**Point defects in crystals that contain boron: density of states near the Fermi level, defect formation energy and outward shift of the neighbours**

PBEsol calculations performed in VASP 6.6.1 provide the density of states near the Fermi level, defect formation energy and outward shift of the neighbours of the 11 point defects in crystals that contain boron collected here.

\begin{tabular}{lrrrrr}
\hline
crystal & crystal structure & defect & DOS within 0.4 eV of the Fermi level (states/eV per atom) & defect formation energy (eV) & mean outward shift of neighbours (Å) \\
\hline
B5As2N3 & R3m & N vacancy (site 3 of 3), cell of 39 atoms & 0.06 & 1.09 & -1.55 \\
LaCo2B2 & I4/mmm & Co vacancy, cell of 24 atoms & 0.51 & 3.41 & -0.24 \\
Li4Pd3Pt3B2 & P2\_1 & B vacancy (site 1 of 2), cell of 23 atoms & 0.32 & 1.13 & -0.10 \\
MoB2 & R-3m & B vacancy (site 2 of 2), cell of 23 atoms & 0.30 & 0.84 & -0.06 \\
CaRh2B2 & Fddd & B vacancy, cell of 29 atoms & 0.25 & 1.72 & -0.04 \\
TiTaB4 & P6/mmm & Ti vacancy, cell of 23 atoms & 0.16 & 3.96 & -0.03 \\
HfB2 & P6/mmm & Hf vacancy, cell of 23 atoms & 0.16 & 5.90 & -0.01 \\
NbMoB4 & Pmmm & Nb-on-Mo antisite, cell of 24 atoms & 0.39 & -1.30 & 0.01 \\
HfTiBN & R3m & B vacancy, cell of 27 atoms & 0.27 & 0.26 & 0.07 \\
MgSi2B2 & Pnnm & Si vacancy, cell of 29 atoms & 0.32 & 3.93 & 0.11 \\
InBP2 & R3m & P-on-B antisite, cell of 28 atoms & 0.15 & 0.24 & 0.29 \\
\hline
\end{tabular}

With 0.29 Å, the P-on-B antisite in InBP2 has the largest outward shift of the neighbours of all entries, whereas the outward shift of the neighbours of the N vacancy in B5As2N3, -1.55 Å, is the smallest. A comparison of the outward shift of the neighbours and defect formation energy columns reveals no consistent trend.

The pure elements serve as the reference for the exchanged atoms, and all defects are neutral.